### Crystals that contain strontium: density and mean nearest-neighbour distance

For 18 crystals that contain strontium, the density and mean nearest-neighbour distance were calculated with rigid-ion Morse using LAMMPS 22 Jul 2025, and the results are collected in the table below. No calculation was needed for the mean atomic mass, which is obtained from the formula.

```
crystal        structure  density (g/cm³)  mean atomic mass (u)  mean nearest-neighbour distance (Å)
Sr2ZrSnO6           I4/m              5.8                  48.1                               2.1761
Sr3Zr2SnO9          Cmmm              5.6                  47.2                               2.2208
BaSrTi2O6           R-3m              5.6                  41.7                               2.1379
SrZnO2              Pnma              5.5                  46.2                               2.1103
Ba2SrCaZr4O12     I4/mmm              5.5                  48.0                               2.2509
Ba3Sr2CaO6         P-62m              5.5                  60.3                               2.5758
BaSr3Zr4O12        Im-3m              5.5                  47.9                               2.2553
BaSr4O5             Immm              5.3                  56.8                               2.5707
BaSr2MgSn2O8       P-3m1              5.2                  50.2                               2.0571
BaSr5O6            P-62m              5.2                  56.0                               2.5719
Sr4Ti3O10         I4/mmm              5.0                  38.5                               2.1173
Sr7CaTi8O24        Pm-3m              4.9                  35.5                               2.1164
SrCaZrTiO6         P-42c              4.7                  36.3                               2.0976
Sr2CaTi3O9          Cmmm              4.7                  33.5                               2.1052
Sr2CaTi3O9        P4/mmm              4.7                  33.5                               2.1022
SrCa3O4            Pm-3m              3.9                  34.0                               2.4369
Sr2TiSi2O8          P4bm              3.8                  31.3                               1.7776
Sr3CaAl6O13          R3m              3.1                  29.3                               1.8726
```

- At the top of the range for density is Sr2ZrSnO6, with 5.8 g/cm³. At the bottom is Sr3CaAl6O13, with 3.1 g/cm³.
- On the whole, the mean atomic mass is higher where the density is higher.
- BaSrTi2O6 and BaSr5O6 go against this tendency. The density is higher for BaSrTi2O6 (5.6 g/cm³) than for BaSr5O6 (5.2 g/cm³), whereas the mean atomic mass of BaSrTi2O6, 41.7 u, is lower than that of BaSr5O6, 56.0 u.
- Why is BaSr5O6 less dense than BaSrTi2O6 despite its heavier atoms? Its atoms occupy more room, 17.77 Å³ per atom compared with 12.45 Å³, and density is the mean atomic mass divided by the volume per atom.
- The 7 crystals that contain barium have a mean density of 5.4 g/cm³, compared with 4.7 g/cm³ for the others.
- BaSrTi2O6 and Ba3Sr2CaO6 have nearly the same density (5.6 g/cm³ and 5.5 g/cm³), but clearly different values of mean atomic mass: 41.7 u and 60.3 u.